# Survey of maximum atomic spin moments across crystals of space group P-4m2

The following 6 crystals of space group P-4m2 were calculated with AM05. The program was SIESTA. The table shows their maximum atomic spin moments. The crystal structures had been relaxed beforehand with PBEsol. The column for mean atomic mass is taken from the formula alone, not from the calculations.

| crystal | mean atomic mass (u) | max. spin moment of an atom (μB) |
|---|---|---|
| AlFeCu3Pd3 | 74.09 | 3.1 |
| AlFeNi3Pd3 | 72.27 | 3.0 |
| TaVO4 | 49.31 | 1.8 |
| HfVO4 | 48.90 | 1.0 |
| Mn3CuN | 48.47 | 2.4 |
| V2CoNiSi2 | 45.95 | 0.0 |

The maximum atomic spin moment spans a range from 0.0 μB for V2CoNiSi2 to 3.1 μB for AlFeCu3Pd3. A trend is visible. Crystals with a larger maximum atomic spin moment mostly show a higher mean atomic mass. Mn3CuN is an exception. Its maximum atomic spin moment is larger than that of TaVO4 (2.4 μB against 1.8 μB). Yet its mean atomic mass, 48.47 u, is lower than that of TaVO4, 49.31 u. Consider the 3 crystals that contain vanadium. Their mean maximum atomic spin moment is 0.9 μB. The remaining crystals average 2.8 μB.